The table gives minimum direct gap and mean nearest-neighbour distance for 9 crystals of three elements, calculated with PBEsol in GPAW.

```
crystal	structure	minimum direct gap (eV)	mean nearest-neighbour distance (Å)
PbCO3	Pnma	3.297	1.5496
HfTiO4	P6_3	4.056	1.8315
Hf2GeO6	C222	4.585	1.8398
CaMoO4	I4_1/a	3.383	1.8791
Mg2SnO4	spinel	2.038	2.0027
Y2WO6	Cmce	0.620	2.0178
Cu2ICl	P3m1	0.434	2.3744
Cd3HgS4	P-43m	0.603	2.5234
CsRbGa6	Cm	0.454	2.8156
```

The mean nearest-neighbour distance is largest for CsRbGa6 and smallest for PbCO3. Broadly, minimum direct gap falls as mean nearest-neighbour distance rises. Hf2GeO6 and PbCO3 go against this tendency. The mean nearest-neighbour distance of Hf2GeO6 is 1.8398 Å and that of PbCO3 is 1.5496 Å, but the minimum direct gap of Hf2GeO6, 4.585 eV, is larger than that of PbCO3, 3.297 eV.